Listed below are the density, elastic constant C33, bulk modulus and elastic constant C13 of 15 crystals that contain hafnium, as calculated in UPET 0.3.1 with PET-MAD-S 1.6.

| crystal | structure | density (g/cm³) | C33 (GPa) | bulk modulus (GPa) | C13 (GPa) |
|---|---|---|---|---|---|
| Hf3C2N | I4/mmm | 13.012 | 516.7 | 222.7 | 73.2 |
| Hf2TaNbC4 | P4/mmm | 12.007 | 567.1 | 244.2 | 80.9 |
| HfMoC | P31m | 11.265 | 382.1 | 222.3 | 150.2 |
| ZrHf2C2N | I4mm | 10.846 | 498.4 | 213.1 | 69.7 |
| ZrHfN2 | P6_3/mmc | 10.362 | 411.6 | 216.6 | 121.9 |
| ZrHf3Nb4N8 | P-6m2 | 10.359 | 553.1 | 237.8 | 83.8 |
| Hf3Ti4N7 | R-3m | 9.369 | 391.3 | 244.9 | 174.2 |
| Zr2HfN3 | P-3m1 | 9.290 | 338.6 | 211.7 | 147.8 |
| SrHfB2C2 | P-3m1 | 8.294 | 305.6 | 195.9 | 105.4 |
| LiHfGe | I4/mmm | 8.283 | 144.8 | 81.6 | 29.0 |
| HfCd2GeO6 | R3 | 7.811 | 197.1 | 161.3 | 98.7 |
| HfTi4CN4 | R3m | 7.181 | 424.0 | 248.2 | 152.3 |
| HfCdMoO6 | P312 | 6.998 | 124.1 | 126.0 | 73.5 |
| Sr2ZrHfO6 | P4/mmm | 6.378 | 346.8 | 162.4 | 70.4 |
| HfSi4C5 | I-4 | 5.167 | 320.2 | 203.7 | 149.5 |

The bulk modulus and the elastic constant C33 tend to increase together: crystals with a higher bulk modulus mostly show a higher elastic constant C33. The tendency does not hold for Hf3Ti4N7 and Hf3C2N. The bulk modulus is 244.9 GPa for Hf3Ti4N7 and 222.7 GPa for Hf3C2N, but the elastic constant C33 of Hf3Ti4N7, 391.3 GPa, is lower than the 516.7 GPa of Hf3C2N. Of the crystals in the table, HfTi4CN4 has the highest bulk modulus (248.2 GPa) and LiHfGe the lowest (81.6 GPa).

These results do not indicate whether all of the crystals can be made. Some of them remain purely theoretical.